# Band gap, electron affinity and ionisation energy of films that contain gallium

Shown below are 7 films that contain gallium with their band gap, electron affinity and ionisation energy. All values were calculated with revPBE+D3(BJ) using GPAW. The geometries come from an earlier relaxation with PBE.

```
crystal         crystal structure    film  band gap (eV)  electron affinity (eV)  ionisation energy (eV)
Ga2AsN(11-20)                 R3m   7.3 Å          0.519                   4.312                    4.83
GaCuPCl(11-20)                R3m   5.8 Å          1.179                   4.038                    5.22
AlGa5P6(010)                   Cm  11.7 Å          1.251                   4.127                    5.38
GaN(10-10)               wurtzite  11.2 Å          1.553                   3.987                    5.54
GaAlP2(11-20)                P3m1   9.7 Å          1.708                   3.870                    5.58
GaInAsP(11-20)                R3m   4.1 Å          1.792                   3.486                    5.28
Ga3AlN4(11-20)               P3m1   8.0 Å          1.873                   3.736                    5.61
```

There is a tendency for the band gap to be smaller where the electron affinity is larger. AlGa5P6(010) and GaCuPCl(11-20) go against this tendency. The electron affinity of AlGa5P6(010) is larger (4.127 eV against 4.038 eV), while its band gap is larger: 1.251 eV against 1.179 eV.